## Work function and density of states near the Fermi level of films that contain platinum

Below are work function and density of states near the Fermi level of 10 films that contain platinum. We calculated them with CP2K at the PBE level. We did not relax the structures again here. They had already been relaxed with PBEsol.

| crystal | crystal structure | film | work function (eV) | DOS within 0.2 eV of the Fermi level (states/eV per atom) |
|---|---|---|---|---|
| PtPb(10-10) | NiAs type | 3.7 Å | 4.10 | 0.6 |
| FePt(110) | P4/mmm | 9.5 Å | 4.87 | 0.8 |
| Co2PtSi6(001) | Immm | 5.7 Å | 4.84 | 0.4 |
| GaPt2Sb(100) | Pmn2_1 | 5.7 Å | 4.80 | 0.6 |
| PtSn4(001) | Ccce | 6.4 Å | 4.19 | 0.5 |
| PtTe2(10-10) | CdI2 type | 14.0 Å | 4.37 | 0.4 |
| GaPt(110) | – | 10 Å, Ga at the surface | 4.71 | 0.4 |
| Al2Pt(111) | antifluorite | 6.8 Å | 4.13 | 0.4 |
| InPt2As(100) | Pmn2_1 | 5.6 Å | 4.67 | 0.5 |
| PtSi(100) | Pnma | 14.0 Å | 5.03 | 0.3 |

The table shows no clear link between density of states near the Fermi level and work function. The work function ranges from 4.10 eV for PtPb(10-10) to 5.03 eV for PtSi(100).